### Density and volume per atom for a set of crystals that contain tin

We calculated the density and volume per atom of 6 crystals that contain tin with SevenNet-0+D3(BJ), using SevenNet 0.13.0. The results are collected in the table. Calculations of this kind do not show whether all of these crystals can be made, and some of them exist only on paper.

\begin{tabular}{lrrr}
\hline
crystal & structure & density (g/cm³) & volume per atom (Å³) \\
\hline
CsSnI2Br & P4/mmm & 4.394 & 44.2 \\
HfSn3Se5S3 & Pm & 5.857 & 24.2 \\
Sn2SeS3 & Pmc2\_1 & 4.928 & 23.2 \\
SnS2 & CdI2 type & 4.465 & 22.7 \\
Sn3PbO4 & Amm2 & 7.222 & 18.0 \\
Hf2SnPbO6 & Amm2 & 9.073 & 14.3 \\
\hline
\end{tabular}

As a rule, the volume per atom is smaller where the density is higher, though the rule is not strict. The tendency does not hold for HfSn3Se5S3 and SnS2. With 5.857 g/cm³ against 4.465 g/cm³, HfSn3Se5S3 has the higher density, but with 24.2 Å³ against 22.7 Å³, its volume per atom is larger. HfSn3Se5S3 has the larger volume per atom and still the higher density. The heavier atoms explain this fully: 85 u on average for HfSn3Se5S3, against 61 u for SnS2. With density given by mean atomic mass over volume per atom, the mass difference wins. Two crystals of nearly equal density, CsSnI2Br at 4.394 g/cm³ and SnS2 at 4.465 g/cm³, have a clearly different volume per atom, namely 44.2 Å³ and 22.7 Å³.